For 8 films that contain indium I calculated the ionisation energy, electron affinity and band gap with HSE06, using VASP 6.6.1. The results are in the table below. The crystal structures were relaxed with PBEsol before these calculations.

| crystal | crystal structure | film | ionisation energy (eV) | electron affinity (eV) | band gap (eV) |
|---|---|---|---|---|---|
| In2SbAs(11-20) | R3m | 8.9 Å | 5.1 | 3.731 | 1.3 |
| InAlN2(110) | I-42d | 8.3 Å | 6.0 | 3.922 | 2.0 |
| InN(110) | zinc blende | 8.8 Å | 5.8 | 4.659 | 1.2 |
| GaInSbAs(11-20) | R3m | 10.8 Å | 5.1 | 3.834 | 1.2 |
| Ga4InAs5(100) | I-4 | 13.7 Å | 5.3 | 4.006 | 1.3 |
| Ga2InSb2P(100) | I-4m2 | 8.5 Å | 4.8 | 3.966 | 0.8 |
| InTlTe2(101) | I4/mcm | 10.8 Å | 5.0 | 3.865 | 1.1 |
| AlInO3(10-10) | P6_3/mmc | 11.3 Å | 6.6 | 3.782 | 2.8 |

Crystals with a higher ionisation energy mostly have a larger band gap as well, though not in every case. InN(110) does not fit the trend. Compared with In2SbAs(11-20), its ionisation energy is higher (5.8 eV against 5.1 eV), while its band gap is smaller (1.2 eV against 1.3 eV). The largest band gap in the table belongs to AlInO3(10-10) (2.8 eV), the smallest to Ga2InSb2P(100) (0.8 eV). The 3 crystals that contain gallium have a mean band gap of 1.1 eV. The others average 1.7 eV.